Density and effective hole mass of crystals of four elements

The 14 crystals of four elements in the table below were treated with LAK in VASP, and their calculated density and effective hole mass are listed. The mean atomic mass is not a calculated quantity but follows directly from the chemical formula.

```
crystal               density (g/cm³)  hole mass (mₑ)  mean atomic mass (u)
HfTi2SiO8 (Pmmm)                  5.6            2.35                  35.9
SrTi2PbO6 (P-6m2)                 5.8            2.31                  48.7
Li2GeTeO6 (R3)                    5.4            2.11                  31.0
SnPbB2O6 (R-3)                    6.0            1.94                  44.4
KYZr2O6 (Amm2)                    4.7            1.71                  40.6
KYTi2O6 (Amm2)                    4.4            1.34                  32.0
LiV4BiO12 (P-1)                   4.6            1.15                  34.0
SrCaAsI (Pmm2)                    3.0            0.93                  82.4
Ba2BiSbO6 (C2/m)                  7.2            0.79                  70.1
La2ScBiO6 (Fm-3m)                 6.6            0.60                  62.8
HfTiSn2O6 (Amm2)                  6.7            0.55                  56.0
GaAgSeS (I2_12_12_1)              4.9            0.55                  72.2
CsLuSeS (P2/m)                    5.7            0.52                 104.7
InAgSeS (I2_12_12_1)              5.0            0.41                  83.4
```

A higher mean atomic mass is, on the whole, accompanied by a smaller effective hole mass. This tendency is not without exceptions. SrTi2PbO6 has a higher mean atomic mass than KYTi2O6 (48.7 u against 32.0 u), yet its effective hole mass is larger (2.31 mₑ against 1.34 mₑ). The mean effective hole mass is 0.49 mₑ for the 3 crystals that contain selenium and 1.43 mₑ for those that do not.